## Calculated electron affinity and band gap of sheets that contain hafnium

For 8 sheets that contain hafnium we compute the electron affinity and band gap with optB86b-vdW in VASP 6.6.1. The table gives the values. The crystal structures stem from an earlier relaxation with PBE+D3(BJ).

```
crystal                    form  electron affinity (eV)  band gap (eV)
ZrHf2S6            single layer                   5.339           1.15
ZrHfSe2S2              2 layers                   5.455           0.37
ZrHfS4                 2 layers                   5.452           1.02
Zr2HfS6            single layer                   5.396           1.10
HfS3                   2 layers                   5.004           1.02
Hf2TiS6            single layer                   5.717           0.55
HfS2                   2 layers                   5.343           1.11
HfSe2      parallel, Se over Se                   5.704           0.56
```

ZrHf2S6 has the largest band gap in the table (1.15 eV), and ZrHfSe2S2 has the smallest band gap (0.37 eV). The electron affinity and the band gap tend to run in opposite directions: where the electron affinity is larger, the band gap is usually smaller.

HfS2 departs from this tendency. Its electron affinity is larger than that of HfS3 (5.343 eV against 5.004 eV), but its band gap is larger (1.11 eV against 1.02 eV). Close values of the electron affinity (5.455 eV for ZrHfSe2S2, 5.452 eV for ZrHfS4) do not bring close values of the band gap, which are 0.37 eV and 1.02 eV.